**Point defects in crystals that contain gallium: maximum gap near the Fermi level and change in volume per atom**

The table lists the maximum gap near the Fermi level and change in volume per atom of 12 point defects in crystals that contain gallium, calculated with LDA in the unnamed code.

| crystal | crystal structure | defect | max. gap near the Fermi level (eV) | change in volume (%) |
|---|---|---|---|---|
| ScAlGaInO6 | R3 | Cd-doped, cell of 40 atoms | 2.79 | 3.0 |
| AlGaCu2Se4 | I-4 | Sb-doped, cell of 32 atoms | 0.37 | 1.5 |
| Al3GaO6 | R3 | Ge-doped, cell of 40 atoms | 3.47 | 1.2 |
| AlGaIn2O6 | P-6m2 | Zn-doped, cell of 40 atoms | 1.77 | 1.0 |
| GaAs | wurtzite | Ge-doped, cell of 48 atoms | 0.30 | 0.8 |
| AlGaO3 | R3c | 12.5% Si | 3.92 | 0.8 |
| K2Ga3 | I4/mmm | 3.33% Hg | 0.23 | 0.3 |
| GaAlAs2 | Cm | Si-doped, cell of 24 atoms | 0.63 | 0.0 |
| Ga2BP3 | Cc | S-doped, cell of 36 atoms | 0.91 | -0.2 |
| Al2Ga2As3P | R3m | Zn-doped, cell of 32 atoms | 1.02 | -0.3 |
| Ga2AsP | R3m | Si-doped, cell of 32 atoms | 0.80 | -0.3 |
| Al2GaP3 | P3m1 | Zn-doped, cell of 24 atoms | 1.23 | -0.3 |

Of the crystals listed, AlGaO3 with 12.5% Si has the largest maximum gap near the Fermi level, 3.92 eV, and K2Ga3 with 3.33% Hg has the smallest, 0.23 eV. Here the maximum gap near the Fermi level and the change in volume per atom do not vary together in any recognizable way. Of the crystals in the table, 4 contain oxygen. Their mean maximum gap near the Fermi level is 2.99 eV, against 0.69 eV for the remaining crystals.